The table below lists the shear modulus and elastic constant C12 of 17 crystals that contain arsenic, as calculated with PET-OMat-S in UPET.

| crystal | structure | shear modulus (GPa) | C12 (GPa) |
|---|---|---|---|
| KSnAsCl2 | P-6m2 | 6.0 | 17 |
| VInAsN | R3m | 8.7 | 33 |
| ScAlIn2As4 | P3m1 | 18.9 | 39 |
| Al2SbAs | P4/mmm | 18.9 | 71 |
| Ga3InAs2N2 | P3m1 | 22.3 | 54 |
| BaNi2AsP | I4mm | 28.8 | 23 |
| Al2InSbAs2 | P3m1 | 29.6 | 34 |
| Al3Ga2Sb3As2 | R3m | 31.2 | 31 |
| Al5Ga3B2As10 | R3m | 42.5 | 43 |
| Al4As2PN | P-42m | 49.8 | 67 |
| VFeAs2 | P-3m1 | 55.3 | 91 |
| SrAs2O6 | P-31m | 55.9 | 100 |
| B2AsN | P3m1 | 76.5 | 146 |
| Ga6AsN5 | P31m | 84.5 | 86 |
| B3SbAsP | P3m1 | 104.3 | 52 |
| TaWMoAs3 | R3 | 107.9 | 109 |
| NbCrW2AsP | P4mm | 111.8 | 147 |

As a rule, those crystals whose elastic constant C12 is higher also have a shear modulus that is higher. An exception is Al2SbAs compared with Al3Ga2Sb3As2. Its elastic constant C12 is higher: 71 GPa versus 31 GPa. Its shear modulus is lower: 18.9 GPa versus 31.2 GPa. Of all the entries, NbCrW2AsP shows the highest shear modulus (111.8 GPa) and KSnAsCl2 the lowest (6.0 GPa).